Below are the defect formation energy and maximum gap near the Fermi level for 7 lithium interstitials in crystals that contain oxygen. I obtained every value from PBEsol calculations run in VASP.

| crystal | crystal structure | defect | defect formation energy (eV) | max. gap near the Fermi level (eV) |
|---|---|---|---|---|
| ScGaO3 | R3c | Li interstitial, cell of 41 atoms | 1.2 | 3.7 |
| MgAlGaO4 | R3m | Li interstitial, cell of 29 atoms | 1.3 | 2.7 |
| AlGaO3 | R3c | Li interstitial, cell of 41 atoms | 1.8 | 3.8 |
| Sr5CdO6 | Pmmm | Li interstitial, cell of 25 atoms | 0.9 | 1.8 |
| AlIn3O6 | R3 | Li interstitial, cell of 41 atoms | -0.3 | 1.7 |
| In2SiGeO7 | Cm | Li interstitial, cell of 34 atoms | -0.7 | 2.4 |
| SrSO3 | P2_1/m | Li interstitial, cell of 31 atoms | 1.5 | 4.2 |

The Li interstitial in AlGaO3 comes out with the highest defect formation energy in the table, 1.8 eV, while the lowest defect formation energy, -0.7 eV, belongs to the Li interstitial in In2SiGeO7. As far as I can see, the maximum gap near the Fermi level tends to follow the defect formation energy: where the defect formation energy is higher, the maximum gap near the Fermi level is usually larger too.

The trend does not hold for the Li interstitial in MgAlGaO4 and the Li interstitial in ScGaO3. Although the defect formation energy of the Li interstitial in MgAlGaO4 is higher (1.3 eV compared with 1.2 eV), its maximum gap near the Fermi level of 2.7 eV is smaller than the 3.7 eV of the Li interstitial in ScGaO3. The 3 crystals that contain gallium have a mean defect formation energy of 1.4 eV, while the others average 0.4 eV.